Results for crystals of two elements: minimum direct gaps

We calculate the minimum direct gaps of 20 crystals of two elements with HSE06 in VASP 6.6.1, and the table below gives the results. These calculations start from structures that we relax beforehand with LDA. We take the mean atomic mass from the formula, not from the calculations.

| crystal | mean atomic mass (u) | minimum direct gap (eV) |
|---|---|---|
| TiO2 (P4_2/nmc) | 27 | 3.97 |
| GeO2 (Fd-3m) | 35 | 5.19 |
| MgO (P4_2/mnm) | 20 | 5.27 |
| GeO2 (P3_121) | 35 | 5.34 |
| ZnO (P4_2/mnm) | 41 | 2.56 |
| ScN (P6_3/mmc) | 29 | 2.25 |
| CeO2 (I4_1/amd) | 57 | 3.55 |
| K2Te (antifluorite) | 69 | 3.24 |
| PdAs2 (C2/c) | 85 | 0.93 |
| ZnSe (zinc blende) | 72 | 2.70 |
| AlN (wurtzite) | 20 | 5.75 |
| TiO2 (P4_2/mnm) | 27 | 3.44 |
| AlP (zinc blende) | 29 | 4.39 |
| Na2Te (antifluorite) | 58 | 3.05 |
| Al4Ge (R-3m) | 36 | 1.01 |
| Ba3Sn2 (P4_32_12) | 130 | 1.04 |
| PbS (rock salt) | 120 | 0.63 |
| SnO2 (P4_2/mnm) | 50 | 3.01 |
| SnO2 (Fd-3m) | 50 | 3.67 |
| CdO (zinc blende) | 64 | 0.99 |

In most cases, a larger minimum direct gap goes with a lower mean atomic mass. CeO2 and ScN go against this tendency: CeO2 has the larger minimum direct gap (3.55 eV against 2.25 eV), yet its mean atomic mass is higher, 57 u against 29 u. AlN has the largest minimum direct gap in the table, 5.75 eV, and PbS has the smallest minimum direct gap, 0.63 eV.